**Exercise: defect formation energy and maximum shift of a host atom across boron interstitials**

Using MACE with MACE-MPA-0, defect formation energy and maximum shift of a host atom were computed for 9 boron interstitials, and these values make up the table below.

\begin{tabular}{lrrrr}
\hline
crystal & crystal structure & defect & defect formation energy (eV) & max. shift of a host atom (Å) \\
\hline
CoNi3Si8 & Pmmm & B interstitial, cell of 25 atoms & 3.0 & 0.5 \\
Ti2AlCu & P4/mmm & B interstitial, cell of 33 atoms & 0.0 & 0.2 \\
KIr4O8 & I4/m & B interstitial, cell of 27 atoms & 0.0 & 1.5 \\
K3Ta2NbB2O12 & Amm2 & B interstitial, cell of 41 atoms & 3.0 & 0.8 \\
V2N & P-31m & B interstitial, cell of 28 atoms & 0.7 & 0.2 \\
Mg3In & Cu3Au type & B interstitial, cell of 33 atoms & 1.2 & 0.1 \\
Au & fcc & B interstitial, cell of 28 atoms & 1.7 & 0.1 \\
Na3BN2 & P2\_1/c & B interstitial, cell of 25 atoms & 1.9 & 1.0 \\
NbB2 & P6/mmm & B interstitial, cell of 25 atoms & 6.4 & 0.7 \\
\hline
\end{tabular}

Averaged over the 3 crystals that contain boron, the defect formation energy comes to 3.8 eV, compared with 1.1 eV for the rest. For this set, knowing defect formation energy tells us little about maximum shift of a host atom.